Worked example: density, maximum zone-centre phonon frequency without LO shift, mean nearest-neighbour distance and minimum optical phonon frequency of crystals that contain germanium

The density, maximum zone-centre phonon frequency without LO shift, mean nearest-neighbour distance and minimum optical phonon frequency of 9 crystals that contain germanium were calculated with PET-OMat-S in UPET, and the results are collected in the following table.

| crystal | density (g/cm³) | max. phonon at Γ, no LO shift (cm⁻¹) | mean nearest-neighbour distance (Å) | min. optical phonon at Γ (cm⁻¹) |
|---|---|---|---|---|
| Si5GeC4 (Cm) | 3.5 | 886.27 | 1.86 | 160 |
| W2SiGeO8 (Cmm2) | 7.8 | 826.99 | 1.89 | 150 |
| FeSiGe (Ima2) | 6.4 | 347.42 | 2.46 | 143 |
| Ge3C (C2/m) | 5.5 | 885.89 | 1.95 | 100 |
| HfSiGe4N8 (C2/m) | 6.8 | 824.29 | 1.94 | 79 |
| Ti3Co3Si2Ge (P-6) | 6.3 | 408.21 | 2.43 | 66 |
| InNi4Ge3 (Im-3m) | 8.6 | 229.38 | 2.62 | -44 |
| TiPd6Si3Ge3 (P-6m2) | 7.9 | 368.86 | 2.53 | -109 |
| Re6SiGeC2 (P4/mmm) | 15.2 | 816.07 | 2.20 | -142 |

The minimum optical phonon frequency ranges from -142 cm⁻¹ for Re6SiGeC2 up to 160 cm⁻¹ for Si5GeC4. If we order the crystals by density, the minimum optical phonon frequency mostly decreases along the list, so a higher density tends to come with a lower minimum optical phonon frequency.

One exception is W2SiGeO8 compared with Ti3Co3Si2Ge. Its density of 7.8 g/cm³ exceeds the 6.3 g/cm³ of Ti3Co3Si2Ge, while its minimum optical phonon frequency of 150 cm⁻¹ is higher than the 66 cm⁻¹ of Ti3Co3Si2Ge. A similar density does not guarantee a similar minimum optical phonon frequency. For W2SiGeO8 and TiPd6Si3Ge3 the density is 7.8 g/cm³ and 7.9 g/cm³, but the minimum optical phonon frequency is 150 cm⁻¹ and -109 cm⁻¹. The table reports phonon frequencies, and the negative ones deserve a word of explanation. By convention they mark imaginary frequencies, which show that the structure would not remain stable in this form.